## Density and volume per atom across crystals of two elements, calculated values

The table below lists the density and volume per atom of 19 crystals of two elements, which I calculated with SevenNet-0+D3(BJ) in SevenNet. Unlike the calculated columns, the mean atomic mass needs nothing beyond the formula.

| crystal | structure | density (g/cm³) | mean atomic mass (u) | volume per atom (Å³) |
|---|---|---|---|---|
| GaTe | P-6m2 | 5.460 | 99 | 30.006 |
| CuI | R3m | 5.978 | 95 | 26.453 |
| RbBr | rock salt | 3.364 | 83 | 40.810 |
| NaI | rock salt | 3.930 | 75 | 31.663 |
| ZnSe | R3m | 5.267 | 72 | 22.755 |
| CaBr2 | CdI2 type | 3.446 | 67 | 32.102 |
| CaBr2 | Pnnm | 3.406 | 67 | 32.484 |
| CaSe | rock salt | 3.908 | 60 | 25.292 |
| RbH | rock salt | 2.656 | 43 | 27.036 |
| ZrO2 | rutile | 5.189 | 41 | 13.145 |
| MoO3 | Ama2 | 3.830 | 36 | 15.601 |
| GeO2 | P6_222 | 3.502 | 35 | 16.537 |
| TiO2 | P4_2/mnm | 4.208 | 27 | 10.505 |
| CaF2 | fluorite | 3.161 | 26 | 13.671 |
| SrB6 | Pm-3m | 3.497 | 22 | 10.345 |
| Al2O3 | R-3c | 3.939 | 20 | 8.597 |
| Al2O3 | C2/m | 3.582 | 20 | 9.454 |
| SiO2 | Pbcn | 4.287 | 20 | 7.758 |
| SiO2 | C2/c | 2.644 | 20 | 12.579 |

The data show a positive link between volume per atom and mean atomic mass, although some crystals may not follow it. Not every crystal fits. Compared with CuI, CaBr2 (Pnnm) has a larger volume per atom (32.484 Å³ versus 26.453 Å³) but a lower mean atomic mass (67 u versus 95 u). Averaged over the 3 crystals that contain bromine, the volume per atom is 35.132 Å³, against 17.587 Å³ for the rest.